**Surface energy, mean nearest-neighbour distance and density of states near the Fermi level of films that contain titanium**

Values for surface energy, mean nearest-neighbour distance and density of states near the Fermi level of 7 films that contain titanium come from PBEsol calculations run in SIESTA 5.4.2.

```
crystal,crystal structure,film,surface energy (J/m²),mean nearest-neighbour distance (Å),DOS within 0.2 eV of the Fermi level (states/eV per atom)
Ti2ZnSi(110),Pmmm,6.8 Å,2.087,2.6746,1.2
Ti2CuRu(110),P4/mmm,4.3 Å,2.298,2.4844,1.0
TiCu(100),P4/nmm,9.4 Å,2.540,2.5335,0.8
TiPtSi2(100),Pmn2_1,6.0 Å,1.433,2.4924,0.6
TiBeB(11-20),P-6m2,9.8 Å,3.775,2.0191,0.6
ZrTiN2(110),P4/mmm,8.9 Å,1.577,2.1185,0.5
Ti2InN3(10-10),P-3m1,10.6 Å,1.692,1.9923,0.3
```

A larger mean nearest-neighbour distance usually goes with a higher density of states near the Fermi level. An exception: TiCu(100) has a larger mean nearest-neighbour distance than Ti2CuRu(110) (2.5335 Å, 2.4844 Å), and still its density of states near the Fermi level is lower (0.8 states/eV per atom, 1.0 states/eV per atom). Ti2CuRu(110) and TiPtSi2(100) have nearly the same mean nearest-neighbour distance (2.4844 Å, 2.4924 Å) but clearly different density of states near the Fermi level: 1.0 states/eV per atom vs 0.6 states/eV per atom. Ti2ZnSi(110) tops the table in mean nearest-neighbour distance with 2.6746 Å, while Ti2InN3(10-10) sits at the bottom with 1.9923 Å.